## Poisson's ratio and elastic constant C11 of crystals of two elements

The table below collects the Poisson's ratio and elastic constant C11 for 12 crystals of two elements, computed with CHGNet 0.3.0 in the chgnet package.

| crystal | structure | Poisson's ratio | C11 (GPa) |
|---|---|---|---|
| Mg2Pd | antifluorite | 0.391 | 62.9 |
| MgZr3 | Cu3Au type | 0.451 | 77.9 |
| CrN | rock salt | 0.374 | 264.7 |
| AlAs | wurtzite | 0.405 | 67.2 |
| AlP | wurtzite | 0.451 | 95.4 |
| WN | WC type | 0.401 | 408.7 |
| GeO2 | rutile | 0.272 | 228.5 |
| VRu | CsCl type | 0.448 | 217.6 |
| BP | wurtzite | 0.415 | 196.5 |
| ZnS | zinc blende | 0.372 | 70.5 |
| NbP | I4_1md | 0.393 | 214.7 |
| NiSi | P4/mmm | 0.389 | 214.2 |

Here the Poisson's ratio doesn't say much about the elastic constant C11, and the two don't line up in any clear way. A pair worth pointing out is AlAs and WN, whose Poisson's ratio is nearly equal at 0.405 and 0.401 while their elastic constant C11 clearly isn't, at 67.2 GPa and 408.7 GPa.